Here we have calculated the minimum direct gap, electron affinity and ionisation energy for 11 films with (100) faces that contain oxygen, using PBE as the method and CP2K as the program, and collected the results in a table. Before these calculations, the crystal structures had already been relaxed with a different method, PBEsol.

| crystal | crystal structure | film | minimum direct gap (eV) | electron affinity (eV) | ionisation energy (eV) |
|---|---|---|---|---|---|
| RbNaLi2O2(100) | Pmn2_1 | 5.2 Å | 1.4 | 1.273 | 2.68 |
| AgBiTeO(100) | P4/nmm | 4.1 Å | 0.9 | 3.794 | 4.31 |
| LiInO2(100) | I4_1/amd | 10.8 Å | 2.1 | 3.640 | 5.54 |
| NaGeNO(100) | Pca2_1 | 11.2 Å | 2.3 | 3.250 | 5.54 |
| AlInO3(100) | C2/m | 18.9 Å | 2.6 | 4.115 | 6.68 |
| HfCdAs2O8(100) | I-4m2 | 3.4 Å | 2.1 | 4.902 | 6.90 |
| Zr5Ti5Se2O18(100) | – | 10 Å, Se at the surface | 2.1 | 4.875 | 6.97 |
| TaBO4(100) | I4_1/amd | 9.3 Å | 3.2 | 4.374 | 7.42 |
| ZrTiO4(100) | C2 | 4.9 Å | 3.9 | 4.125 | 8.00 |
| GeO2(100) | P4_2/mnm | 11.1 Å | 1.9 | 6.578 | 8.47 |
| SiO2(100) | rutile | 4.2 Å | 4.8 | 4.423 | 9.14 |

There is a clear trend between the ionisation energy and the electron affinity. On the whole, the crystals with a higher ionisation energy also show a larger electron affinity. Not every pair follows the trend, however. ZrTiO4(100) has a higher ionisation energy than HfCdAs2O8(100), with 8.00 eV compared with 6.90 eV, but its electron affinity of 4.125 eV is smaller than the 4.902 eV of HfCdAs2O8(100). Reading down the column, we find that the electron affinity is largest for GeO2(100), at 6.578 eV, and smallest for RbNaLi2O2(100), at 1.273 eV.